Below are the calculated minimum direct gaps of 16 crystals of space group R-3m. The calculations used GLLB-SC as implemented in GPAW 26.7.0. Structural relaxation was carried out in advance with PBEsol, and the values were calculated for those structures. The mean atomic mass depends only on the formula of a crystal and is therefore not part of the calculated results.

```
crystal	mean atomic mass (u)	minimum direct gap (eV)
SrCdF4	46	8.182
BaCdF4	54	7.956
Li4NCl	13	4.232
Rb2Sn2O3	65	2.341
NaNbN2	36	2.684
GaAlN2	31	4.780
BaZnF4	46	8.004
Ba2CuClO2	68	5.029
GeC	42	2.044
LiRhO2	35	2.810
CaCdF4	38	8.300
YCuO2	46	5.346
Ca2AsI	70	3.274
TlPF6	44	9.769
YTlTe2	137	2.012
YTlSe2	113	2.979
```

Among these crystals, TlPF6 has the largest minimum direct gap, 9.769 eV, and YTlTe2 has the smallest, 2.012 eV. No clear connection between mean atomic mass and minimum direct gap can be seen among these crystals. The series CaCdF4 8.300 eV, SrCdF4 8.182 eV, BaCdF4 7.956 eV differs in a single element, taken from successive rows of one group, and its minimum direct gap drops with every step.